# Maximum gap near the Fermi level, maximum shift of a host atom and outward shift of the neighbours of point defects in crystals that contain silicon

Here we look at 6 point defects in crystals that contain silicon. For each of them the table gives the maximum gap near the Fermi level, maximum shift of a host atom and outward shift of the neighbours, calculated with GFN1-xTB in tblite 0.8.0.

| crystal | crystal structure | defect | max. gap near the Fermi level (eV) | max. shift of a host atom (Å) | mean outward shift of neighbours (Å) |
|---|---|---|---|---|---|
| Si7SnC8 | Cm | Si vacancy (site 3 of 7), cell of 31 atoms | 1.849 | 0.71 | 0.429 |
| Si4SnC5 | R3m | Si vacancy (site 1 of 4), cell of 39 atoms | 1.093 | 0.45 | 0.334 |
| Si5SnC6 | Cm | Si vacancy (site 1 of 5), cell of 35 atoms | 0.620 | 0.65 | −0.066 |
| Si5Ge3 | R3m | Si-on-Ge antisite (site 3 of 3), cell of 32 atoms | 0.318 | 0.05 | −0.049 |
| SiGe | P3m1 | Si vacancy (site 2 of 4), cell of 31 atoms | 0.241 | 0.13 | −0.122 |
| Si2Ge | P-3m1 | Si-on-Ge antisite, +1% biaxial strain in the (0001) plane, cell of 24 atoms | 0.240 | 0.05 | −0.045 |

There is a tendency in the table for the maximum shift of a host atom to be larger where the maximum gap near the Fermi level is larger. The tendency is not without exceptions. Compare the Si vacancy in Si4SnC5 with the Si vacancy in Si5SnC6: the maximum gap near the Fermi level of the Si vacancy in Si4SnC5, 1.093 eV, is larger than the 0.620 eV of the Si vacancy in Si5SnC6, and yet the maximum shift of a host atom of the Si vacancy in Si4SnC5, 0.45 Å, is smaller than that of the Si vacancy in Si5SnC6, 0.65 Å.